## How point defects in crystals that contain sulfur differ in distance to the site's neighbours and density of states near the Fermi level

For 9 point defects in crystals that contain sulfur, the distance to the site's neighbours and density of states near the Fermi level shown below come from calculations with LDA, run in Quantum ESPRESSO.

\begin{tabular}{lrrrr}
\hline
crystal & crystal structure & defect & mean distance to neighbours (Å) & DOS within 0.4 eV of the Fermi level (states/eV per atom) \\
\hline
HfWS4 & P-6m2 & 25\% P & 2.6923 & 0.26 \\
Pt3Se4S2 & P3m1 & 25\% Br & 2.6307 & 0.43 \\
NbWS4 & P-6m2 & 25\% Cl, +3\% biaxial strain in the (0001) plane & 2.5364 & 0.72 \\
MnZnS2 & P4/mmm & Cu-doped, cell of 32 atoms & 2.4785 & 0.38 \\
Nb2CS2 & – & In-doped, sheet, cell of 35 atoms & 2.4704 & 0.25 \\
Ti2SeS & Pmm2 & P-doped, +1.2\% biaxial strain in the (010) plane, cell of 32 atoms & 2.4684 & 0.39 \\
FeS & – & 25\% Au, sheet & 2.3952 & 0.72 \\
CuS & Cmcm & 5.56\% P & 2.1808 & 0.33 \\
Co3S4 & Fd-3m & 16.7\% Ni & 2.1096 & 0.52 \\
\hline
\end{tabular}

HfWS4 with 25% P tops the list for distance to the site's neighbours with 2.6923 Å, while Co3S4 with 16.7% Ni comes last with 2.1096 Å. As for density of states near the Fermi level and distance to the site's neighbours, the table gives no sign that one tracks the other.